## Table of minimum optical phonon frequency, density, mean nearest-neighbour distance and maximum zone-centre phonon frequency without LO shift for crystals that contain iron

Listed below are the minimum optical phonon frequency, density, mean nearest-neighbour distance and maximum zone-centre phonon frequency without LO shift of 10 crystals that contain iron. The numbers come from calculations with EAM as the method and LAMMPS 22 Jul 2025 as the code.

| crystal | min. optical phonon at Γ (cm⁻¹) | density (g/cm³) | mean nearest-neighbour distance (Å) | max. phonon at Γ, no LO shift (cm⁻¹) |
|---|---|---|---|---|
| Fe2Ag3Pd3 (P4mm) | 90 | 10.477 | 2.72 | 216 |
| Fe2Pd3 (R-3m) | 56 | 10.445 | 2.62 | 249 |
| Fe2PdPt (Pmm2) | 72 | 13.302 | 2.56 | 259 |
| FeCoNi2 (F-43m) | 214 | 8.524 | 2.45 | 276 |
| Fe2Co2NiPt (P4mm) | 108 | 11.646 | 2.44 | 293 |
| FeCoNi5Pt (P4/mmm) | 116 | 11.143 | 2.49 | 308 |
| FeNi6Pt (P4/mmm) | 117 | 11.192 | 2.49 | 308 |
| Fe3Ni5 (Pm) | 86 | 8.573 | 2.50 | 309 |
| Fe3Co10Pd (P3m1) | 27 | 8.889 | 2.50 | 310 |
| FeCoNi2 (Pmmm) | 105 | 8.671 | 2.49 | 311 |

In the minimum optical phonon frequency column, the top value is found for FeCoNi2 (F-43m) and the bottom value for Fe3Co10Pd, 214 cm⁻¹ and 27 cm⁻¹ respectively. In most pairs of crystals, the one with the higher minimum optical phonon frequency has the smaller mean nearest-neighbour distance. The tendency does not hold for Fe2Ag3Pd3 compared with Fe3Co10Pd. With 90 cm⁻¹ its minimum optical phonon frequency is higher than the 27 cm⁻¹ of Fe3Co10Pd, while its mean nearest-neighbour distance of 2.72 Å is larger than 2.50 Å. Averaged over the 4 crystals that contain palladium, the minimum optical phonon frequency is 61 cm⁻¹, and over the remaining ones it is 124 cm⁻¹.